For 15 crystals of space group I-42d, the band gaps were calculated with HSE06 using the unnamed plane-wave code, and the results are collected below. Lattice parameters and atomic positions were fixed at the values from an r2SCAN relaxation. The mean atomic mass was obtained from the formula of each crystal, not calculated.

| crystal | mean atomic mass (u) | band gap (eV) |
|---|---|---|
| AlAgS2 | 50 | 3.2 |
| GaCuSe2 | 73 | 1.4 |
| CdPbAs2 | 117 | 0.0 |
| Sc2SnTe | 84 | 0.8 |
| CdSnAs2 | 95 | 0.2 |
| In2GeTe | 107 | 0.4 |
| GaAgO2 | 52 | 1.6 |
| Sc2GeTe | 73 | 1.0 |
| LiGaSe2 | 59 | 3.2 |
| ScCuS2 | 43 | 2.2 |
| Hg2TeSe | 152 | 0.0 |
| ZnSiP2 | 39 | 2.0 |
| LiAlS2 | 25 | 4.6 |
| CuPN2 | 31 | 3.3 |
| NaAlS2 | 29 | 4.8 |

The 3 crystals that contain aluminium have a mean band gap of 4.2 eV, the others one of 1.3 eV. Crystals with a larger band gap tend to have a lower mean atomic mass. The trend does not hold for LiGaSe2 and ZnSiP2, among others: LiGaSe2 has the larger band gap of the two (3.2 eV against 2.0 eV) but a higher mean atomic mass (59 u against 39 u).